Calculations with PBE, run in VASP, gave the mean nearest-neighbour distance and minimum direct gap of 12 crystals that contain oxygen, which are listed in the table. Unlike the other columns, the mean atomic mass did not come from the calculations. It followed directly from the formula.

```
crystal,structure,mean nearest-neighbour distance (Å),minimum direct gap (eV),mean atomic mass (u)
Na3NbH6O7,R3,1.47,4.785,16.47
AlGaO3,I4/mcm,1.90,0.547,28.94
BaTa2Nb2O11,R-3m,1.94,2.554,53.81
YSc2AlO6,R32,1.95,3.429,30.18
LiAuO2,C2/c,2.00,1.377,58.98
AlBiO3,R3,2.04,2.693,56.79
ZrTiO4,R-3m,2.11,1.796,33.85
Sr2HfPbO6,I4/m,2.20,2.149,65.69
KScZr2O6,P4/mmm,2.20,1.981,36.25
CsHf2InO6,P4/mmm,2.21,0.458,70.07
CaTiSO2,P4/mmm,2.21,1.291,30.40
In2TeO,Ima2,2.43,1.000,93.31
```

The mean nearest-neighbour distance and the mean atomic mass mostly rose together: crystals with a larger mean nearest-neighbour distance generally showed a higher mean atomic mass. Against this tendency, CaTiSO2 had a larger mean nearest-neighbour distance than LiAuO2 (2.21 Å against 2.00 Å) but a mean atomic mass that was lower (30.40 u against 58.98 u). Sr2HfPbO6 and CaTiSO2 had nearly the same mean nearest-neighbour distance (2.20 Å and 2.21 Å) but a clearly different mean atomic mass: 65.69 u against 30.40 u. Of the crystals in the table, In2TeO had the largest mean nearest-neighbour distance, at 2.43 Å, and Na3NbH6O7 the smallest mean nearest-neighbour distance, at 1.47 Å. We did not determine whether every crystal in the list can be made. Some of them exist only on paper, and calculations of this kind do not decide the question.